## Table of effective hole mass and minimum direct gap for crystals that contain oxygen

For 8 crystals that contain oxygen, LDA calculations in GPAW 26.7.0 yield the effective hole mass and minimum direct gap shown in the table. Before these runs, PBE+D3(BJ) relaxes each crystal structure.

| crystal | hole mass (mₑ) | minimum direct gap (eV) |
|---|---|---|
| MgPbO2 (Amm2) | 0.72 | 1.196 |
| BiIO (P4/nmm) | 0.61 | 1.734 |
| MgSn3O4 (P4mm) | 1.17 | 1.803 |
| BiBrO (P4/nmm) | 1.02 | 2.128 |
| LuScI2O2 (P4mm) | 0.62 | 2.709 |
| MgCdH4O4 (C2/m) | 1.15 | 2.741 |
| YAlO3 (P3m1) | 1.30 | 3.002 |
| AlHO2 (Cmc2_1) | 1.20 | 5.289 |

A larger effective hole mass usually goes with a larger minimum direct gap in this set. MgSn3O4 and LuScI2O2 go the other way. MgSn3O4 has the larger effective hole mass, 1.17 mₑ against 0.62 mₑ, and still its minimum direct gap is smaller, 1.803 eV against 2.709 eV.